Table of mean nearest-neighbour distance, effective electron mass, elastic constant C33 and shear modulus for crystals that contain silver

Listed here are 11 crystals that contain silver together with their mean nearest-neighbour distance, effective electron mass, elastic constant C33 and shear modulus, as calculated in the unnamed plane-wave code at the HSE06 level.

<table>
<tr><th>crystal</th><th>structure</th><th>mean nearest-neighbour distance (Å)</th><th>electron mass (mₑ)</th><th>C33 (GPa)</th><th>shear modulus (GPa)</th></tr>
<tr><td>Ca2GaAgSe4</td><td>I-42m</td><td>2.5683</td><td>0.224</td><td>51</td><td>7.1</td></tr>
<tr><td>AgGaS2</td><td>P3m1</td><td>2.4459</td><td>0.339</td><td>176</td><td>16.1</td></tr>
<tr><td>NaCdAgSiS4</td><td>I-4</td><td>2.3160</td><td>0.261</td><td>72</td><td>16.3</td></tr>
<tr><td>Mg2GaAgSe4</td><td>I-42m</td><td>2.4904</td><td>0.172</td><td>62</td><td>18.1</td></tr>
<tr><td>LiCdAgSiS4</td><td>I-4</td><td>2.2774</td><td>0.272</td><td>63</td><td>20.5</td></tr>
<tr><td>Zn2AlAgTe4</td><td>I-42m</td><td>2.6582</td><td>0.130</td><td>65</td><td>21.1</td></tr>
<tr><td>CdCuAgSiS4</td><td>I-4</td><td>2.2688</td><td>0.223</td><td>80</td><td>24.3</td></tr>
<tr><td>AlAgS2</td><td>P3m1</td><td>2.4129</td><td>0.216</td><td>183</td><td>34.3</td></tr>
<tr><td>Ba2AgSbO6</td><td>I4/m</td><td>2.1412</td><td>3.970</td><td>127</td><td>41.5</td></tr>
<tr><td>ScAgO2</td><td>R-3m</td><td>2.0854</td><td>0.596</td><td>348</td><td>41.8</td></tr>
<tr><td>AgAsN2</td><td>I-42d</td><td>1.9364</td><td>0.230</td><td>184</td><td>57.0</td></tr>
</table>

Of the crystals listed, AgAsN2 has the highest shear modulus (57.0 GPa) and Ca2GaAgSe4 the lowest (7.1 GPa). There is a broad tendency for the shear modulus to fall as the mean nearest-neighbour distance rises, with some exceptions. Zn2AlAgTe4 and AgGaS2 run against this trend. The mean nearest-neighbour distance of Zn2AlAgTe4 is larger (2.6582 Å versus 2.4459 Å), while its shear modulus is higher (21.1 GPa versus 16.1 GPa). Averaged over the 3 crystals that contain gallium, the shear modulus is 13.8 GPa, compared with 32.1 GPa for the others.